Maximum shift of a host atom and outward shift of the neighbours across a set of antimony vacancies

For 16 antimony vacancies the table gives maximum shift of a host atom and outward shift of the neighbours. The numbers were calculated with PBEsol, run in the unnamed code.

```
crystal       crystal structure                                                                              defect  max. shift of a host atom (Å)  mean outward shift of neighbours (Å)
CoSbS                     P2_13                                                        Sb vacancy, cell of 23 atoms                            0.2                                  0.13
CdSbS2Br                   C2/m                                                        Sb vacancy, cell of 29 atoms                            0.8                                  0.07
B3Sb2P                     P3m1  Sb vacancy (site 1 of 2), +1% biaxial strain in the (0001) plane, cell of 53 atoms                            0.2                                  0.06
MnCuSb                    I-4m2                                                        Sb vacancy, cell of 23 atoms                            0.1                                 −0.02
FeNiSb                      R3m                                                        Sb vacancy, cell of 23 atoms                            0.1                                 −0.04
GeSnSb4Te8                  P-1                                          Sb vacancy (site 1 of 2), cell of 27 atoms                            0.3                                 −0.14
GaIn2Sb3                   P3m1                                Sb vacancy (next to 3 Ga and 1 In), cell of 23 atoms                            1.2                                 −0.23
Al6InSb7                    R3m                                          Sb vacancy (site 6 of 7), cell of 41 atoms                            0.8                                 −0.33
GaSb                zinc blende                                                        Sb vacancy, cell of 31 atoms                            0.4                                 −0.35
In5Sb2AsP2                  R3m                                          Sb vacancy (site 1 of 2), cell of 29 atoms                            0.6                                 −0.42
Al5GaSb6                     Cm                                          Sb vacancy (site 2 of 6), cell of 35 atoms                            0.9                                 −0.43
AlGa2SbAs2                 Imm2                                                        Sb vacancy, cell of 29 atoms                            0.6                                 −0.51
Al3Ga4Sb7                    Cm                                          Sb vacancy (site 2 of 7), cell of 41 atoms                            1.1                                 −0.55
Al2Ga2In3Sb7                R3m                                          Sb vacancy (site 5 of 7), cell of 41 atoms                            0.6                                 −0.58
AlGa2Sb3                   P3m1                                          Sb vacancy (site 2 of 6), cell of 35 atoms                            1.2                                 −0.61
Al3In4Sb7                    Cm                                          Sb vacancy (site 3 of 7), cell of 41 atoms                            3.0                                 −0.66
```

A larger outward shift of the neighbours usually comes with a smaller maximum shift of a host atom here, with some exceptions. Compare the Sb vacancy in GaIn2Sb3 and the Sb vacancy in Al2Ga2In3Sb7. The outward shift of the neighbours of the Sb vacancy in GaIn2Sb3 is larger (−0.23 Å against −0.58 Å), but its maximum shift of a host atom is larger (1.2 Å against 0.6 Å). The Sb vacancy in CdSbS2Br and the Sb vacancy in GaSb break the trend too: the Sb vacancy in CdSbS2Br has the larger outward shift of the neighbours, 0.07 Å against −0.35 Å, yet its maximum shift of a host atom is larger, 0.8 Å against 0.4 Å.